Computed values of mean nearest-neighbour distance and shear modulus for crystals of space group I-4

The following table contains mean nearest-neighbour distance and shear modulus for 17 crystals of space group I-4. The values were calculated with VASP at the PBEsol level.

```
crystal      mean nearest-neighbour distance (Å)  shear modulus (GPa)
LiSnBO4                                   1.6186                 40.5
Al2GaBN4                                  1.7256                144.5
ScZn2PN4                                  1.8080                 70.5
Ag2AsPN4                                  1.8411                 60.5
Sr2WMoO8                                  1.9163                 33.0
BaSrMo2O8                                 1.9205                 28.8
Be2SiSnP4                                 2.2149                 58.6
ScAlCuAgS4                                2.3178                 13.5
Cd2SiGeP4                                 2.3369                 38.6
MgZnSi2As4                                2.4042                 34.0
Al5As4P                                   2.4174                 40.6
AlInCdSe4                                 2.4714                 18.3
MgCdGe2As4                                2.4869                 26.8
Ga5Sb4As                                  2.5536                 32.3
In5AsP4                                   2.5541                 31.2
AlCdAgHgTe4                               2.6958                 15.6
AlGaIn2Sb4                                2.6976                 25.1
```

Crystals with a higher shear modulus tend to have a smaller mean nearest-neighbour distance. An exception is formed by Ga5Sb4As and ScAlCuAgS4: the shear modulus of Ga5Sb4As (32.3 GPa) is higher than that of ScAlCuAgS4 (13.5 GPa), yet its mean nearest-neighbour distance (2.5536 Å) is larger than that of ScAlCuAgS4 (2.3178 Å).

For Al5As4P relative to BaSrMo2O8, too, the tendency is not observed. With 40.6 GPa against 28.8 GPa, the shear modulus of Al5As4P is higher, whereas its mean nearest-neighbour distance of 2.4174 Å is larger than the value of 1.9205 Å found for BaSrMo2O8. The shear modulus of LiSnBO4 (40.5 GPa) is nearly the same as that of Al5As4P (40.6 GPa), but the mean nearest-neighbour distance differs clearly: 1.6186 Å against 2.4174 Å. The largest mean nearest-neighbour distance in the table is found for AlGaIn2Sb4 (2.6976 Å), the smallest for LiSnBO4 (1.6186 Å).